Calculated outward shift of the neighbours, gap between filled and empty levels and maximum shift of a host atom, point defects in crystals that contain gallium

For 6 point defects in crystals that contain gallium I ran PBE calculations in Quantum ESPRESSO 7.5. The table gives the resulting outward shift of the neighbours, gap between filled and empty levels and maximum shift of a host atom.

```
crystal	crystal structure	defect	mean outward shift of neighbours (Å)	gap between filled and empty levels (eV)	max. shift of a host atom (Å)
AlGa2InO6	R3	In-on-Ga antisite (site 2 of 2), cell of 40 atoms	0.111	2.492	0.14
Ga3AlN4	P-43m	Ga-on-Al antisite, cell of 32 atoms	0.055	2.029	0.05
Ga3InN4	Pm	N vacancy (site 3 of 4), cell of 31 atoms	-0.013	0.000	0.37
AlGaCu2S4	I-4	Cu-on-Ga antisite, cell of 32 atoms	-0.025	0.000	0.09
Al2GaAs2P	P3m1	P-on-As antisite (next to 4 Al), cell of 24 atoms	-0.059	1.267	0.07
GaInP2	P-4m2	Ga vacancy, cell of 31 atoms	-0.119	0.000	0.16
```

The outward shift of the neighbours and the gap between filled and empty levels tend to rise together in this table. Compare the N vacancy in Ga3InN4 and the P-on-As antisite in Al2GaAs2P. The outward shift of the neighbours of the N vacancy in Ga3InN4 is larger (-0.013 Å against -0.059 Å), but its gap between filled and empty levels, 0.000 eV, is smaller than that of the P-on-As antisite in Al2GaAs2P, 1.267 eV.